The table below listed the minimum optical phonon frequency, band gap, maximum zone-centre phonon frequency without LO shift and density of 7 crystals of space group I-4m2, all calculated with r2SCAN in VASP 6.6.1.

| crystal | min. optical phonon at Γ (cm⁻¹) | band gap (eV) | max. phonon at Γ, no LO shift (cm⁻¹) | density (g/cm³) |
|---|---|---|---|---|
| Cd2HgTe3 | 24 | 0.5 | 147 | 6.322 |
| In3Sb2As | 40 | 0.0 | 196 | 5.571 |
| Ga3Sb2As | 49 | 0.3 | 244 | 5.460 |
| Ga2InSbP2 | 63 | 0.4 | 338 | 4.893 |
| Al3Sb2P | 67 | 1.2 | 389 | 3.751 |
| Si4Ge5Sn | 57 | 0.4 | 404 | 4.343 |
| Si2Sn | 70 | 0.4 | 444 | 3.933 |

Crystals with a higher density mostly had a lower minimum optical phonon frequency, though the tendency was not strict. Comparing Ga2InSbP2 with Si4Ge5Sn gave a counterexample. The density of Ga2InSbP2, 4.893 g/cm³, was higher than that of Si4Ge5Sn, 4.343 g/cm³, whereas its minimum optical phonon frequency, 63 cm⁻¹, was higher than the 57 cm⁻¹ found for Si4Ge5Sn. In this set, the density ranged from 3.751 g/cm³ for Al3Sb2P to 6.322 g/cm³ for Cd2HgTe3.